Table of formation energy, volume per atom and net spin moment per atom for crystals of four elements

For 12 crystals of four elements, the formation energy, volume per atom and net spin moment per atom were calculated with PBE+U using VASP, and the results are collected below.

```
crystal,formation energy (eV/atom),volume per atom (Å³),net moment per atom (μB)
AlGaNiO4 (Imma),-2.362,10.2,0.0
BaCr2Fe2O7 (R32),-1.946,19.9,0.0
CoPtIr2O6 (P2/m),-1.083,11.5,0.0
Ti2VTl6F18 (P-3m1),-2.913,20.4,0.0
Mg2Cr3FeO8 (C2/m),-2.504,10.9,0.1
CrCu2SiO5 (P4/nmm),-1.882,10.7,0.2
Na4Al2CoO6 (Pnnm),-2.044,15.2,0.2
LiV3Zn2O8 (C2/m),-2.321,10.8,0.3
V2CrCuO6 (C2),-2.099,10.4,0.5
V4Cr2O9F3 (Amm2),-2.581,10.8,0.6
Na2Mn2Sb2O7 (P-3m1),-1.757,18.7,0.6
Na2TiMn3O8 (Cc),-2.224,11.6,0.8
```

Knowing the formation energy of a crystal here says little about its volume per atom. Averaged over the 4 crystals that contain vanadium, the formation energy is -2.478 eV/atom, against -1.975 eV/atom for the rest. Ti2VTl6F18 sits at the bottom of the formation energy range with -2.913 eV/atom, and CoPtIr2O6 at the top with -1.083 eV/atom.